The following table gives calculated longitudinal speed of sound and transverse speed of sound for 10 crystals that contain oxygen. The calculations used PBEsol and were carried out in VASP 6.6.1.

| crystal | structure | longitudinal speed of sound (km/s) | transverse speed of sound (km/s) |
|---|---|---|---|
| Rb2NaAuO | P4/mmm | 2.824 | 1.6 |
| SnPbO3 | cubic perovskite | 5.505 | 3.1 |
| LuAsO4 | I4_1/amd | 5.818 | 3.1 |
| MnGa2O4 | spinel | 6.803 | 3.3 |
| TaNbW2O8 | Cmm2 | 6.832 | 3.6 |
| MgGeO2 | R-3m | 6.844 | 3.7 |
| LaTaSi2O8 | I-4m2 | 7.013 | 3.5 |
| BaSrZr2O6 | P4/mmm | 7.076 | 4.1 |
| YScGa2O6 | R3 | 7.119 | 3.6 |
| Ca2NbAlO6 | Fm-3m | 8.680 | 5.0 |

The table shows a positive tendency between transverse speed of sound and longitudinal speed of sound. A higher transverse speed of sound mostly comes with a higher longitudinal speed of sound. When TaNbW2O8 and LaTaSi2O8 are compared, the tendency is reversed: TaNbW2O8 has the higher transverse speed of sound, 3.6 km/s against 3.5 km/s, yet its longitudinal speed of sound is lower, 6.832 km/s against 7.013 km/s. The highest longitudinal speed of sound in the table belongs to Ca2NbAlO6, and the lowest longitudinal speed of sound belongs to Rb2NaAuO.